# Results for films with (100) faces: minimum direct gap and mean nearest-neighbour distance

For 8 films with (100) faces, the table gives the minimum direct gap and mean nearest-neighbour distance as calculated with PBEsol in the unnamed plane-wave code.

| crystal | crystal structure | film | minimum direct gap (eV) | mean nearest-neighbour distance (Å) |
|---|---|---|---|---|
| V2O5(100) | Pmmn | 5.3 Å | 2.527 | 1.67 |
| GaAlN2(100) | P-4m2 | 11.0 Å | 2.233 | 1.88 |
| CsRbO2(100) | Imm2 | 4.2 Å | 1.071 | 2.08 |
| Sr2MgB2S6(100) | C2/m | 14.5 Å | 1.462 | 2.09 |
| SrS3(100) | Aea2 | 13.5 Å | 0.951 | 2.29 |
| CuSbS2(100) | Pnma | 15.0 Å | 0.580 | 2.33 |
| NaMgAs(100) | P4/nmm | 10.9 Å | 0.831 | 2.72 |
| SnPb2Se3(100) | Immm | 8.5 Å | 0.850 | 2.79 |

The minimum direct gap ranges from 0.580 eV for CuSbS2(100) to 2.527 eV for V2O5(100). A larger minimum direct gap mostly goes with a smaller mean nearest-neighbour distance. The tendency does not hold for SnPb2Se3(100) and CuSbS2(100): the minimum direct gap of SnPb2Se3(100) is larger (0.850 eV against 0.580 eV), but its mean nearest-neighbour distance, 2.79 Å, is larger than that of CuSbS2(100), 2.33 Å.